Below are effective hole mass and mean nearest-neighbour distance for 6 crystals that contain oxygen. All values come from optB88-vdW calculations run in SIESTA 5.4.2.

| crystal | structure | hole mass (mₑ) | mean nearest-neighbour distance (Å) |
|---|---|---|---|
| Ba3SrO4 | Pm-3m | 0.95 | 2.737 |
| BaCa2Sn3O9 | P4/mmm | 1.58 | 2.218 |
| LuAlGa2O6 | R3 | 1.96 | 1.968 |
| Li2TaNbO6 | R3 | 2.09 | 1.942 |
| ZrTiSiSnO8 | P-1 | 1.90 | 1.902 |
| SrO2 | I4/mmm | 2.56 | 1.897 |

For most crystals, the larger the mean nearest-neighbour distance, the smaller the effective hole mass. The trend does not always hold. LuAlGa2O6 has a larger mean nearest-neighbour distance than ZrTiSiSnO8 (1.968 Å against 1.902 Å), yet its effective hole mass is larger: 1.96 mₑ compared with 1.90 mₑ. With mean nearest-neighbour distances of 1.902 Å and 1.897 Å, ZrTiSiSnO8 and SrO2 are close in mean nearest-neighbour distance. Their effective hole masses, 1.90 mₑ and 2.56 mₑ, differ clearly. The mean nearest-neighbour distance ranges from 1.897 Å for SrO2 to 2.737 Å for Ba3SrO4.